### Crystals of two elements: band gap and density

For 10 crystals of two elements, I computed the band gap and density with CP2K at the revPBE+D3(BJ) level, and the results are collected in the following table.

<table>
<tr><th>crystal</th><th>structure</th><th>band gap (eV)</th><th>density (g/cm³)</th></tr>
<tr><td>MgF2</td><td>Imma</td><td>6.4</td><td>1.8</td></tr>
<tr><td>CO2</td><td>I-42d</td><td>7.8</td><td>3.1</td></tr>
<tr><td>AlN</td><td>rock salt</td><td>4.9</td><td>4.3</td></tr>
<tr><td>BaB6</td><td>Pm-3m</td><td>0.0</td><td>4.4</td></tr>
<tr><td>SnS2</td><td>P6_3mc</td><td>0.7</td><td>4.7</td></tr>
<tr><td>SnS2</td><td>CdI2 type</td><td>0.8</td><td>4.7</td></tr>
<tr><td>LaH2</td><td>fluorite</td><td>0.0</td><td>5.4</td></tr>
<tr><td>ZnSe</td><td>P4/nmm</td><td>1.3</td><td>5.9</td></tr>
<tr><td>CdS</td><td>rock salt</td><td>0.3</td><td>6.1</td></tr>
<tr><td>LaHg2</td><td>P6/mmm</td><td>0.0</td><td>11.8</td></tr>
</table>

As a tendency, the density and the band gap run in opposite directions: the crystals whose density is higher mostly have a band gap that is smaller. ZnSe does not fit this tendency: its density is higher than that of BaB6 (5.9 g/cm³ against 4.4 g/cm³), yet its band gap is larger (1.3 eV against 0.0 eV).

revPBE+D3(BJ) usually gives band gaps that are smaller than measured.